**Tabulated Young's modulus, bulk modulus and mean nearest-neighbour distance for crystals of space group Ama2**

Here we turn to 6 crystals of space group Ama2. Their Young's modulus, bulk modulus and mean nearest-neighbour distance, as listed in the table, come from calculations with SevenNet-0+D3(BJ) performed in SevenNet 0.13.0. Strictly speaking, the mean atomic mass is not an outcome of the calculations but a consequence of the composition given by the formula.

\begin{tabular}{lrrrr}
\hline
crystal & mean atomic mass (u) & Young's modulus (GPa) & bulk modulus (GPa) & mean nearest-neighbour distance (Å) \\
\hline
Be2SiSnN4 & 28 & 275 & 192 & 1.78 \\
GaCuS2 & 49 & 61 & 73 & 2.25 \\
CuInS2 & 61 & 43 & 66 & 2.32 \\
Al2SnO4 & 34 & 82 & 60 & 1.82 \\
In2CuAgS4 & 66 & 32 & 58 & 2.35 \\
ZnIn2Se4 & 87 & 38 & 36 & 2.54 \\
\hline
\end{tabular}

Of the crystals listed, ZnIn2Se4 has the largest mean nearest-neighbour distance, at 2.54 Å, and Be2SiSnN4 the smallest, at 1.78 Å. Each crystal occupies the same place in the sequence by mean nearest-neighbour distance as in the sequence by mean atomic mass.